For 11 crystals that contain selenium, we calculated the effective electron mass, elastic constant C12 and volume per atom with PBEsol, using the unnamed plane-wave code. The results are collected in the following table.

| crystal | structure | electron mass (mₑ) | C12 (GPa) | volume per atom (Å³) |
|---|---|---|---|---|
| Zn2Cd4SeS5 | P3m1 | 0.1 | 46.2 | 23.3 |
| LiSbSe2 | R-3m | 0.2 | 26.9 | 22.4 |
| Zn4TeSe3 | R3m | 0.1 | 41.3 | 23.7 |
| Be4Se3O | P-43m | 0.4 | 66.1 | 13.9 |
| Mg2Zn2TeSe3 | R3m | 0.1 | 35.4 | 25.7 |
| Cu2Se | Pn-3m | 0.3 | 60.6 | 22.7 |
| MgCd3Te2Se2 | P3m1 | 0.1 | 36.7 | 30.8 |
| LiIn2AgSe4 | I-4 | 0.1 | 35.1 | 26.5 |
| LiTa2AgSe6 | R3 | 0.4 | 46.4 | 21.8 |
| Zn4BeSe5 | I-4 | 0.1 | 45.2 | 21.1 |
| Zn3Cd3Se2S4 | P3m1 | 0.1 | 50.1 | 23.0 |

The effective electron mass and the volume per atom tend to move in opposite directions: where the effective electron mass is larger, the volume per atom is usually smaller. Cu2Se and Zn4BeSe5 go against this tendency. With an effective electron mass of 0.3 mₑ, Cu2Se is above Zn4BeSe5 (0.1 mₑ), while the volume per atom of Cu2Se, 22.7 Å³, is larger than that of Zn4BeSe5, 21.1 Å³.

Looking at the volume per atom column, the values range from 13.9 Å³ for Be4Se3O up to 30.8 Å³ for MgCd3Te2Se2. Splitting the table helps here: the 3 crystals that contain tellurium have an average volume per atom of 26.7 Å³, the other crystals one of 21.8 Å³.